# Calculated volumes per atom of crystals that contain phosphorus

Below are calculated volumes per atom for 10 crystals that contain phosphorus. The method throughout is PBE, and the code is VASP. Unlike the other columns, the mean atomic mass is simply worked out from the formula.

| crystal | structure | volume per atom (Å³) | mean atomic mass (u) |
|---|---|---|---|
| In3P | Fm-3m | 24.75 | 93.86 |
| SbP2 | C2/c | 24.19 | 61.24 |
| GaP | P6_222 | 18.85 | 50.35 |
| GaP2 | I4/mmm | 19.75 | 43.89 |
| PC2 | P6_3/mmc | 8.20 | 18.33 |
| YTaP2 | P2_1/m | 19.53 | 82.95 |
| KP5 | P6/mmm | 18.93 | 32.33 |
| Al3B2P | P-6m2 | 14.55 | 22.26 |
| Sc2AlP3 | P4mm | 22.47 | 34.97 |
| AlIn2As2P | I4/mmm | 26.76 | 72.91 |

If you sort by volume per atom, you will see the mean atomic mass climb along with it for most of the crystals, though not for every one. Take SbP2 (volume per atom 24.19 Å³, mean atomic mass 61.24 u) and YTaP2 (volume per atom 19.53 Å³, mean atomic mass 82.95 u). The first has the larger volume per atom, but its mean atomic mass is lower, which goes against the trend. The volume per atom barely differs between GaP2 (19.75 Å³) and YTaP2 (19.53 Å³). The mean atomic mass does: 43.89 u against 82.95 u.